## Calculated surface energy and density of states near the Fermi level of films that contain silicon

For 16 films that contain silicon, the surface energy and density of states near the Fermi level were calculated with PBEsol using Quantum ESPRESSO 7.5, and the results are gathered in the following table.

```
crystal	crystal structure	film	surface energy (J/m²)	DOS within 0.2 eV of the Fermi level (states/eV per atom)
Pt2SiGe(100)	Pmma	9.8 Å	0.8	0.20
Si2GeC(010)	Cm	5.2 Å	1.0	0.21
Si2Ge3Pb(010)	Imm2	12.2 Å	1.0	0.21
Y2AlSi2Sn(010)	C2/m	8.3 Å	1.1	0.44
NiSiGe(110)	half-Heusler	9.8 Å	1.1	0.34
LaSi(001)	Pnma	12.0 Å	1.2	0.93
NiSi(100)	Pmmn	10.4 Å	1.8	0.38
TiSiGe(001)	P2/c	4.3 Å	1.8	0.81
Pt2Si(100)	I4/mmm	9.8 Å	1.8	0.42
HfTiSi2(11-20)	R-3m	7.6 Å	1.9	0.83
YNi2Si2(100)	I4/mmm	7.9 Å	2.0	0.66
ZrTiSi2(100)	Pmn2_1	7.4 Å	2.1	0.60
TiSi2(010)	Fddd	6.1 Å	2.1	0.61
Ni7RuSi4(100)	C2/m	15.2 Å	2.2	0.54
W2Si3Ge(010)	Amm2	4.6 Å	2.3	0.84
Ta2Si(100)	I4/mcm	9.2 Å	3.4	0.87
```

The density of states near the Fermi level and the surface energy broadly move together in this set, so that crystals with a higher density of states near the Fermi level mostly show a higher surface energy as well. LaSi(001) runs against this tendency: its density of states near the Fermi level of 0.93 states/eV per atom is higher than that of Ni7RuSi4(100) (0.54 states/eV per atom), yet its surface energy, 1.2 J/m², is lower than the 2.2 J/m² found for Ni7RuSi4(100). Within this set, Ta2Si(100) has the highest surface energy, at 3.4 J/m², whereas Pt2SiGe(100) has the lowest surface energy, at 0.8 J/m². For the 6 crystals that contain germanium, the surface energy averages 1.3 J/m², whereas for the remaining crystals it averages 2.0 J/m².